We calculate the minimum direct gap, volume per atom and effective hole mass of 6 crystals that contain silver with rSCAN, using GPAW, and collect the results in the table below.

```
crystal,structure,minimum direct gap (eV),volume per atom (Å³),hole mass (mₑ)
Ag2GeS3,Cmc2_1,1.08,22.345,1.0
AgPO3,R3m,2.01,13.781,2.9
NaAgIBr,R3m,2.58,28.297,0.9
AgNO3,R3m,2.74,12.102,2.1
NaAgBrCl,R3m,2.93,23.390,1.2
Li7AgO4,P-43m,3.01,9.416,1.8
```

- AgPO3 shows the largest effective hole mass in the table, at 2.9 mₑ, while NaAgIBr has the smallest, at 0.9 mₑ.
- Most crystals that have a larger volume per atom show a smaller effective hole mass.
- The tendency does not hold for AgPO3 and Li7AgO4. With 13.781 Å³ against 9.416 Å³, AgPO3 has the larger volume per atom, yet its effective hole mass (2.9 mₑ) is larger than that of Li7AgO4 (1.8 mₑ).